The table below covers 9 crystals of four elements. Its columns give the reflectance at 589 nm and refractive index at 193 nm. None of these values was measured. They come from LDA calculations in Elk 10.4.9. The structures used here come from an earlier relaxation with r2SCAN.

```
crystal     structure  reflectance at 589 nm (%)  refractive index at 193 nm
CaMg2AsN       P4/mmm                      36.48                        1.47
GaBSbAs          Pmm2                      42.49                        1.03
GaInSbAs         Pmm2                      40.18                        0.82
ZnBePb2As4      I-42m                      41.36                        0.98
CaMg2SbN       P4/mmm                      38.58                        1.26
CaMg2PN        P4/mmm                      34.31                        1.47
CaMg2BiN       P4/mmm                      42.72                        1.20
ZnBeSn2As4      I-42m                      40.69                        1.04
Ba3AsPS8         P3m1                      21.65                        2.09
```

Compare the reflectance at 589 nm with the refractive index at 193 nm. On the whole, a higher reflectance at 589 nm comes with a lower refractive index at 193 nm. Compare CaMg2BiN with GaInSbAs. The reflectance at 589 nm is 42.72 % for CaMg2BiN and 40.18 % for GaInSbAs. By the tendency, you would expect the opposite of what we find: the refractive index at 193 nm of CaMg2BiN is higher, 1.20 against 0.82. Among the crystals that contain antimony, 3 in all, the mean refractive index at 193 nm is 1.04. Among the others it is 1.38.